### Electron affinity and band gap of films that contain antimony, computed values

For 9 films that contain antimony, the electron affinity and band gap given here were obtained from LAK calculations carried out with VASP. Before these calculations, all structures were relaxed with r2SCAN.

| crystal | crystal structure | film | electron affinity (eV) | band gap (eV) |
|---|---|---|---|---|
| GaSb(10-10) | wurtzite | 3.7 Å | 3.569 | 1.5 |
| AlInSbP(11-20) | P3m1 | 8.5 Å | 3.589 | 1.8 |
| AlIn2Sb3(11-20) | P3m1 | 9.1 Å | 3.725 | 1.1 |
| InSb(110) | zinc blende | 11.5 Å | 3.814 | 0.9 |
| In3SbAsP(100) | Imm2 | 8.7 Å | 3.866 | 1.0 |
| Al2GaSb3(010) | Imm2 | 19.6 Å | 3.873 | 1.0 |
| GaIn2Sb3(010) | Imm2 | 20.3 Å | 4.002 | 0.6 |
| TiCoSb(110) | half-Heusler | 12.5 Å | 4.019 | 0.4 |
| AlSb(11-20) | wurtzite | 6.5 Å | 4.322 | 0.9 |

The band gap and the electron affinity tend to move in opposite directions: where the band gap is larger, the electron affinity is mostly smaller. This is not without exceptions. Al2GaSb3(010), whose band gap of 1.0 eV is larger than that of InSb(110) (0.9 eV), has an electron affinity of 3.873 eV, which is larger than the 3.814 eV of InSb(110). The electron affinity is largest for AlSb(11-20), at 4.322 eV, and smallest for GaSb(10-10), at 3.569 eV.